Using GPAW, we computed the band gap, volume per atom and shear modulus of 9 crystals that contain selenium at the PBEsol+D3(BJ) level. The results are listed in the table.

```
crystal        structure  band gap (eV)  volume per atom (Å³)  shear modulus (GPa)
Hg2SeS             P-4m2           0.00                  26.5                   12
Se3S               Im-3m           0.00                  19.7                   13
Li2Ga2TeSe3           C2           2.06                  23.6                   15
Cd2SeS             P-4m2           0.74                  25.5                   15
ZnCd3Se4           P-43m           0.70                  25.7                   17
BeCdSeS             P3m1           1.01                  19.8                   27
ZnSe         zinc blende           1.37                  21.7                   29
Al2Se2BrCl          Pmm2           1.06                  21.3                   29
Zn4SeS3            P-43m           1.90                  19.4                   33
```

A larger band gap is, for most of the crystals, accompanied by a higher shear modulus. Comparing Li2Ga2TeSe3 and Al2Se2BrCl shows a deviation from this behaviour, since Li2Ga2TeSe3 combines a larger band gap (2.06 eV against 1.06 eV) with a shear modulus that is lower (15 GPa against 29 GPa).